Below are the mean nearest-neighbour distance, density, band gap and formation energy for 12 crystals of three elements, calculated with WC as implemented in GPAW 26.7.0.

<table>
<tr><th>crystal</th><th>structure</th><th>mean nearest-neighbour distance (Å)</th><th>density (g/cm³)</th><th>band gap (eV)</th><th>formation energy (eV/atom)</th></tr>
<tr><td>NbRhSn</td><td>half-Heusler</td><td>2.66</td><td>9.0</td><td>0.67</td><td>-0.5183</td></tr>
<tr><td>Al2CO</td><td>I-42d</td><td>1.93</td><td>3.0</td><td>1.81</td><td>-1.2651</td></tr>
<tr><td>Sc3C2I</td><td>P-3m1</td><td>2.41</td><td>4.8</td><td>0.16</td><td>-0.8106</td></tr>
<tr><td>BeHgS2</td><td>P6_3mc</td><td>2.20</td><td>5.9</td><td>0.75</td><td>-0.5190</td></tr>
<tr><td>ScGa3O6</td><td>R3</td><td>1.97</td><td>5.6</td><td>3.17</td><td>-2.3174</td></tr>
<tr><td>Ca2MgSe3</td><td>P-3m1</td><td>2.85</td><td>4.0</td><td>2.07</td><td>-1.7854</td></tr>
<tr><td>Ti2InW</td><td>P4/mmm</td><td>2.76</td><td>9.6</td><td>0.00</td><td>-0.2149</td></tr>
<tr><td>LiIn2Rh</td><td>Heusler</td><td>2.79</td><td>8.4</td><td>0.00</td><td>-0.4518</td></tr>
<tr><td>SnPbTe2</td><td>P4/mmm</td><td>3.18</td><td>7.5</td><td>0.00</td><td>-0.3228</td></tr>
<tr><td>Fe6SiSn2</td><td>P-62m</td><td>2.40</td><td>8.2</td><td>0.00</td><td>-0.0049</td></tr>
<tr><td>CaHfS3</td><td>R32</td><td>2.58</td><td>4.6</td><td>1.60</td><td>-1.7679</td></tr>
<tr><td>LiSbS2</td><td>I4_1/amd</td><td>2.69</td><td>4.1</td><td>0.00</td><td>-0.7300</td></tr>
</table>

Of all the entries, Ti2InW shows the highest density (9.6 g/cm³) and Al2CO the lowest (3.0 g/cm³). On the whole, a higher density goes along with a higher formation energy in this set. One pair that goes against the trend is ScGa3O6 and Al2CO. The density is 5.6 g/cm³ for ScGa3O6 and 3.0 g/cm³ for Al2CO, while the formation energy is -2.3174 eV/atom and -1.2651 eV/atom, so the formation energy of ScGa3O6 is lower despite its higher density. NbRhSn versus SnPbTe2 breaks the pattern too. Although NbRhSn is the one with the higher density (9.0 g/cm³, where SnPbTe2 has 7.5 g/cm³), its formation energy is lower, with -0.5183 eV/atom for NbRhSn compared with -0.3228 eV/atom for SnPbTe2. Splitting the table, the 3 crystals that contain tin come to a mean density of 8.2 g/cm³, and the others to 5.6 g/cm³.